**Films with (110) faces: electron affinity, minimum direct gap, mean nearest-neighbour distance and ionisation energy**

The following table gives calculated electron affinity, minimum direct gap, mean nearest-neighbour distance and ionisation energy for 7 films with (110) faces. The calculations used r2SCAN+D3(BJ) and were carried out with the unnamed code.

```
crystal       crystal structure    film  electron affinity (eV)  minimum direct gap (eV)  mean nearest-neighbour distance (Å)  ionisation energy (eV)
SiO2(110)                rutile   8.9 Å                    3.60                      4.5                                1.725                     8.1
HfO2(110)                P2_1/c  10.8 Å                    1.70                      4.4                                2.030                     6.1
Li2ClF(110)              P4/mmm  21.2 Å                    0.72                      7.3                                2.101                     7.9
LaSO(110)                  Cmce   5.4 Å                    1.66                      2.5                                2.153                     4.2
BeSnP2(110)               I-42d   5.7 Å                    5.15                      0.7                                2.222                     5.5
CdF2(110)              fluorite  21.0 Å                    4.05                      3.8                                2.304                     7.6
MgHgTe2(110)              I-42d   6.8 Å                    3.61                      1.9                                2.752                     5.5
```

Values of the mean nearest-neighbour distance lie between 1.725 Å, for SiO2(110), and 2.752 Å, for MgHgTe2(110). In general, a larger minimum direct gap is accompanied by a smaller mean nearest-neighbour distance, with some exceptions. The tendency does not hold for Li2ClF(110) and SiO2(110). Although the minimum direct gap of Li2ClF(110) is larger (7.3 eV compared with 4.5 eV), its mean nearest-neighbour distance, 2.101 Å, is larger than that of SiO2(110), 1.725 Å.